In this experiment the maximum shift of a host atom, density of states near the Fermi level and defect formation energy of 7 point defects in crystals that contain indium were computed with PBEsol, and VASP 6.6.1 was used for all runs. The table collects the results.

```json
[
  {"crystal": "ScIn3", "crystal structure": "Cu3Au type", "defect": "O interstitial, cell of 33 atoms", "max. shift of a host atom (Å)": 0.206, "DOS within 0.4 eV of the Fermi level (states/eV per atom)": 0.44, "defect formation energy (eV)": -2.135},
  {"crystal": "In3SbPN", "crystal structure": "P3m1", "defect": "P-on-Sb antisite, cell of 24 atoms", "max. shift of a host atom (Å)": 0.345, "DOS within 0.4 eV of the Fermi level (states/eV per atom)": 0.19, "defect formation energy (eV)": -0.590},
  {"crystal": "Mg5In", "crystal structure": "P-62m", "defect": "In-on-Mg antisite (next to 2 In and 10 Mg), cell of 36 atoms", "max. shift of a host atom (Å)": 0.066, "DOS within 0.4 eV of the Fermi level (states/eV per atom)": 0.39, "defect formation energy (eV)": 0.202},
  {"crystal": "InAg3", "crystal structure": "P-3m1", "defect": "Ag vacancy (next to 12 Ag), cell of 35 atoms", "max. shift of a host atom (Å)": 0.059, "DOS within 0.4 eV of the Fermi level (states/eV per atom)": 0.28, "defect formation energy (eV)": 1.105},
  {"crystal": "Mg4InSb", "crystal structure": "R-3m", "defect": "Mg-on-In antisite, cell of 24 atoms", "max. shift of a host atom (Å)": 0.030, "DOS within 0.4 eV of the Fermi level (states/eV per atom)": 0.28, "defect formation energy (eV)": 1.364},
  {"crystal": "CaIn", "crystal structure": "I4/mmm", "defect": "C interstitial, cell of 33 atoms", "max. shift of a host atom (Å)": 0.101, "DOS within 0.4 eV of the Fermi level (states/eV per atom)": 0.48, "defect formation energy (eV)": 1.730},
  {"crystal": "ZrTiInC", "crystal structure": "P-6m2", "defect": "In vacancy (next to 6 In and 6 Zr), cell of 31 atoms", "max. shift of a host atom (Å)": 0.021, "DOS within 0.4 eV of the Fermi level (states/eV per atom)": 0.45, "defect formation energy (eV)": 2.605}
]
```

The largest maximum shift of a host atom in this set belongs to the P-on-Sb antisite in In3SbPN (0.345 Å) and the smallest to the In vacancy in ZrTiInC (0.021 Å). As a rule, where the maximum shift of a host atom is larger, the defect formation energy is lower. Compare the C interstitial in CaIn with the Ag vacancy in InAg3: although the C interstitial in CaIn has the larger maximum shift of a host atom, 0.101 Å as opposed to 0.059 Å, its defect formation energy (1.730 eV) is higher than that of the Ag vacancy in InAg3 (1.105 eV). The defect energies are given for neutral defects, with atoms exchanged with the pure elements.